# Computed mean nearest-neighbour distance and density of states near the Fermi level of films that contain copper

Below you will find 9 films that contain copper with their mean nearest-neighbour distance and density of states near the Fermi level, all of them computed with PBE in VASP.

```
crystal          crystal structure                     film  mean nearest-neighbour distance (Å)  DOS within 0.2 eV of the Fermi level (states/eV per atom)
Al3CuPt(11-20)                P3m1                    6.4 Å                                 2.50                                                        0.3
CuAg2Sn(100)                Pmn2_1                    9.5 Å                                 2.82                                                        0.2
CuO(101)                         –   10 Å, O at the surface                                 1.90                                                        0.6
Cu3AuSn4(10-10)              P-3m1                    7.4 Å                                 2.62                                                        0.6
Mn3Cu2O5(001)                    –  11 Å, Cu at the surface                                 2.03                                                        0.4
Cu2AuPdSn2(100)               I4mm                    4.0 Å                                 2.62                                                        0.4
Ti2Cu3W(11-20)                   –    8 Å, W at the surface                                 2.47                                                        1.0
ScCu(110)                CsCl type                   13.8 Å                                 2.72                                                        0.9
CuAsS(001)                    Pnma                    8.2 Å                                 2.22                                                        0.5
```

The mean nearest-neighbour distance does not follow the density of states near the Fermi level in any obvious pattern here. The density of states near the Fermi level ranges from 0.2 states/eV per atom for CuAg2Sn(100) to 1.0 states/eV per atom for Ti2Cu3W(11-20).